Here the calculated band gaps are shown for 7 crystals that contain oxygen. The values come from SCAN calculations carried out in VASP 6.6.1. The calculations start from structures that were relaxed earlier with PBEsol. The mean atomic mass follows from the formula of each crystal, so it is known before any calculation is run.

| crystal | band gap (eV) | mean atomic mass (u) |
|---|---|---|
| Zr3HfO8 (Pm) | 4.926 | 48.35 |
| NdCrO3 (cubic perovskite) | 0.000 | 48.85 |
| La2ZnO4 (I4/mmm) | 0.799 | 58.17 |
| MgBi2O5 (Cmcm) | 0.000 | 65.28 |
| CaFePbBiO6 (F-43m) | 0.000 | 60.81 |
| LaIn2SbO6 (P-3m1) | 0.970 | 58.63 |
| MgSc4ZnO8 (F-43m) | 4.210 | 28.39 |

As a general tendency, the band gap and the mean atomic mass move in opposite directions: crystals whose band gap is larger usually have a lower mean atomic mass. NdCrO3 and LaIn2SbO6 are one counterexample. The band gap of LaIn2SbO6 (0.970 eV) is larger than that of NdCrO3 (0.000 eV), but the mean atomic mass of LaIn2SbO6 (58.63 u) is higher than that of NdCrO3 (48.85 u).